## Calculated formation energy, mean nearest-neighbour distance and minimum direct gap of crystals of space group I4/mmm

What follows is a table of formation energy, mean nearest-neighbour distance and minimum direct gap for 11 crystals of space group I4/mmm, computed with Quantum ESPRESSO at the LDA level. The mean atomic mass is included for reference and comes from the formula, not from the calculations.

```
crystal       formation energy (eV/atom)  mean nearest-neighbour distance (Å)  minimum direct gap (eV)  mean atomic mass (u)
Sc2SeO2                            -3.19                                 2.24                    2.009                    40
KLi2BN2                            -0.96                                 1.82                    3.933                    15
Li2SiN2                            -0.57                                 1.76                    1.601                    14
La2Hf3Ag2O10                       -3.10                                 2.07                    1.784                    70
La2Ag2Ge3O10                       -2.17                                 1.96                    0.960                    51
Bi2SeO2                            -1.16                                 2.49                    1.517                   106
Nb2O5                              -2.82                                 1.89                    0.988                    38
Ba2GaInO4F2                        -2.77                                 2.15                    1.405                    56
Li2GeN2                            -0.30                                 1.82                    2.150                    23
Sc2GaN3                            -1.62                                 2.13                    0.311                    34
KNa2BN2                            -0.69                                 1.95                    2.495                    21
```

Among the crystals listed, the largest mean nearest-neighbour distance belongs to Bi2SeO2 (2.49 Å) and the smallest mean nearest-neighbour distance to Li2SiN2 (1.76 Å). A larger mean nearest-neighbour distance mostly goes together with a higher mean atomic mass in this set, with some exceptions. An example that runs the other way is Sc2SeO2, whose mean nearest-neighbour distance of 2.24 Å is larger than the 2.07 Å of La2Hf3Ag2O10, while its mean atomic mass, 40 u, is lower than the 70 u found for La2Hf3Ag2O10.